Volume per atom and density of crystals of space group Pm that contain tungsten

This table holds calculated values for 11 crystals of space group Pm that contain tungsten. It gives their volume per atom and density. PET-OMAD-S in UPET was used. The column for mean atomic mass follows directly from each formula. These calculations do not show whether all of these crystals can be made. Some exist only on paper.

```
crystal      volume per atom (Å³)  density (g/cm³)  mean atomic mass (u)
WSi2GeO8                      9.0              6.8                  36.7
WSiC2                        11.6              8.5                  59.0
TaNbW2                       16.5             16.1                 160.4
Zr2HfWSi4                    16.2              8.4                  82.1
Ta2WCN2                      11.2             14.5                  97.6
Ag3Ir3W4Mo2                  15.1             16.7                 152.3
TaNbW2S8                     17.8              7.0                  74.8
Ta2W2Si5Ge3                  14.4             10.4                  90.7
Ti4IrW3Si8                   14.0              8.6                  72.5
TiV4RuW2O20                  15.4              4.0                  37.2
WSnO5                        13.6              6.7                  54.6
```

- The density is highest for Ag3Ir3W4Mo2 (16.7 g/cm³) and lowest for TiV4RuW2O20 (4.0 g/cm³).
- The mean atomic mass and the density tend to rise together. A higher mean atomic mass mostly goes with a higher density.
- Compare Zr2HfWSi4 and Ti4IrW3Si8. Zr2HfWSi4 has a higher mean atomic mass, 82.1 u against 72.5 u. Yet its density is lower, 8.4 g/cm³ against 8.6 g/cm³.
- The trend likewise fails for TaNbW2S8 and WSiC2. With 74.8 u, TaNbW2S8 has a higher mean atomic mass than WSiC2 at 59.0 u. But TaNbW2S8 has a lower density: 7.0 g/cm³ against 8.5 g/cm³.
- Density is mean atomic mass divided by volume per atom. TaNbW2S8 has heavier atoms than WSiC2. But its volume per atom is 17.8 Å³, against 11.6 Å³. So TaNbW2S8 is the less dense one.